The minimum optical phonon frequency, mean nearest-neighbour distance and maximum zone-centre phonon frequency without LO shift of 11 crystals that contain zirconium were calculated with PET-OMat-S in UPET, and the results are collected in the following table. The mean atomic mass is included for reference. It is derived from the formula rather than from the calculations.

| crystal | structure | mean atomic mass (u) | min. optical phonon at Γ (cm⁻¹) | mean nearest-neighbour distance (Å) | max. phonon at Γ, no LO shift (cm⁻¹) |
|---|---|---|---|---|---|
| LaZrGa2Pb2 | Amm2 | 130.7 | 31.58 | 2.950 | 183.0 |
| ZrTiGe2 | Pmmn | 71.1 | -26.30 | 2.675 | 286.9 |
| Zr2Ti2Si5Ge3 | C2 | 53.0 | 108.56 | 2.634 | 357.9 |
| Zr2Pb3S7 | I4/mmm | 85.7 | -106.33 | 2.634 | 364.5 |
| ZrS2 | P2_1/c | 51.8 | 58.89 | 2.552 | 380.9 |
| Zr2NbRu3Si3 | Amm2 | 73.6 | 90.79 | 2.565 | 395.2 |
| ZrHfTi2Si4 | Pm | 59.7 | 133.96 | 2.538 | 413.6 |
| CaZrGa2Si2 | Imm2 | 54.5 | -28.33 | 2.567 | 415.2 |
| Zr4TiN5 | C2/m | 48.3 | 130.12 | 2.235 | 520.8 |
| ZrC | NiAs type | 51.6 | 200.19 | 2.358 | 595.4 |
| ZrHfO4 | Pc | 55.6 | 101.58 | 2.075 | 735.3 |

A larger mean nearest-neighbour distance is, for most entries, accompanied by a lower minimum optical phonon frequency. This does not apply to every pair. Zr2Ti2Si5Ge3 has a larger mean nearest-neighbour distance than ZrS2 (2.634 Å and 2.552 Å) and nevertheless a higher minimum optical phonon frequency (108.56 cm⁻¹ and 58.89 cm⁻¹). Imaginary phonon frequencies are listed in the table as negative values. Any such value shows that the structure, in this form, is not stable.